The change in volume per atom and distance to the site's neighbours of 15 point defects in crystals that contain oxygen were calculated with MACE-MPA-0 in MACE, and the results are collected in the following table.

```
crystal    crystal structure                      defect  change in volume (%)  mean distance to neighbours (Å)
Ba2SnO4               I4/mmm  Se-doped, cell of 35 atoms                   6.3                             2.54
ReW2O9                  Cmmm   P-doped, cell of 24 atoms                   5.7                             2.45
Ba2LiOsO6              Fm-3m                     16.7% S                  15.4                             2.40
SrTi2PbO6               P4mm                    8.33% Cl                  14.3                             2.38
NaScO2                  R-3m  Pb-doped, cell of 28 atoms                   3.8                             2.37
MgSiO3                  Pnma  As-doped, cell of 40 atoms                   7.5                             2.33
AlGa3O6                   Cm   S-doped, cell of 30 atoms                   4.2                             2.18
AlFeBi2O6                 R3  Sc-doped, cell of 40 atoms                   1.1                             2.12
SnO2                P4_2/mnm  Zr-doped, cell of 24 atoms                   1.1                             2.11
HfO2                P4_2/nmc  Rh-doped, cell of 24 atoms                   3.1                             2.02
SrTiO3                I4/mcm  Rh-doped, cell of 40 atoms                   0.3                             2.02
Li2NbBiO6                 R3  Mo-doped, cell of 40 atoms                  -0.3                             1.98
Si2SnO6                   C2  Sb-doped, cell of 36 atoms                  -0.1                             1.93
AlCuO2              P6_3/mmc  Zn-doped, cell of 32 atoms                   0.6                             1.88
Al3GaO6                   R3                    8.33% Si                  -0.5                             1.83
```

The change in volume per atom ranges from -0.5 % for Al3GaO6 with 8.33% Si up to 15.4 % for Ba2LiOsO6 with 16.7% S. There is a general tendency for the distance to the site's neighbours to be larger in crystals whose change in volume per atom is larger, even if not every pair follows it. A case that runs against it is Ba2LiOsO6 with 16.7% S, whose change in volume per atom of 15.4 % exceeds the 6.3 % of Se-doped Ba2SnO4, while its distance to the site's neighbours of 2.40 Å is smaller than the value for Se-doped Ba2SnO4, 2.54 Å.